### Results for bismuth-doped crystals that contain tin: substitution energy and distance to the site's neighbours

We start with 10 bismuth-doped crystals that contain tin. Their substitution energy and distance to the site's neighbours were calculated with PET-OMat-S in UPET 0.3.1, and the table shows the results.

\begin{tabular}{lrrrr}
\hline
crystal & crystal structure & defect & substitution energy (eV) & mean distance to neighbours (Å) \\
\hline
Si5GeSn2 & R3m & Bi-doped, cell of 32 atoms & 1.02 & 2.7327 \\
SiGe2Sn3N8 & Pm & Bi-doped, cell of 42 atoms & 2.61 & 2.2167 \\
SnPbSeS & Pmm2 & Bi-doped, cell of 32 atoms & 1.84 & 3.1410 \\
Si7Sn3 & R3m & Bi-doped, cell of 40 atoms & 1.00 & 2.6973 \\
MgZnSnO4 & Imma & Bi-doped, cell of 28 atoms & 2.73 & 2.2579 \\
NiCu2SnSe4 & I-4 & Bi-doped, cell of 32 atoms & 0.66 & 2.7940 \\
Sn2PbSe2S & P3m1 & Bi-doped, cell of 24 atoms & 0.76 & 2.9771 \\
Na3Sn & I4/mmm & Bi-doped, cell of 32 atoms & -0.63 & 3.4286 \\
SiGeSnN4 & Pm & Bi-doped, cell of 28 atoms & 3.97 & 2.1804 \\
Si5Sn & P3m1 & Bi-doped, cell of 24 atoms & 1.06 & 2.6662 \\
\hline
\end{tabular}

The substitution energy runs against the distance to the site's neighbours here. In most pairs of crystals, the one with the larger distance to the site's neighbours has the lower substitution energy. Not every pair follows this pattern. Compare Bi-doped SnPbSeS and Bi-doped Si7Sn3: Bi-doped SnPbSeS has the larger distance to the site's neighbours, 3.1410 Å to 2.6973 Å, and still its substitution energy, 1.84 eV, is higher than the 1.00 eV of Bi-doped Si7Sn3. Bi-doped Na3Sn stands out with the largest distance to the site's neighbours in the table (3.4286 Å), while the smallest distance to the site's neighbours belongs to Bi-doped SiGeSnN4 (2.1804 Å). Averaged over the 3 crystals that contain germanium, the distance to the site's neighbours is 2.3766 Å. For the remaining crystals the average is 2.8517 Å. The defect energies in this report are for neutral defects, with atoms exchanged with the pure elements.